### Results for crystals that contain potassium: volume per atom and band gap

For 10 crystals that contain potassium we compute the volume per atom and band gap with LDA in VASP. The table gives the values.

| crystal | volume per atom (Å³) | band gap (eV) |
|---|---|---|
| KCl (CsCl type) | 24.1 | 5.10 |
| K4SeS (P4/mmm) | 32.9 | 2.16 |
| KTlTeCl6 (R-3m) | 25.9 | 2.13 |
| KNaH2 (P4/mmm) | 17.1 | 2.12 |
| K2SeBr6 (Fm-3m) | 28.6 | 1.24 |
| KZr2BiO6 (Fm-3m) | 13.7 | 0.88 |
| KWO3 (cubic perovskite) | 11.8 | 0.00 |
| CsK2 (P6_3/mmc) | 75.0 | 0.00 |
| KSn (Cmcm) | 37.7 | 0.00 |
| KGaCuAs2 (P-4m2) | 24.0 | 0.00 |

CsK2 gives the largest volume per atom, 75.0 Å³. At the other end, KWO3 gives 11.8 Å³. In this table the volume per atom and the band gap show no clear relation. KCl and KGaCuAs2 have nearly the same volume per atom (24.1 Å³ and 24.0 Å³), but clearly different values of the band gap (5.10 eV and 0.00 eV).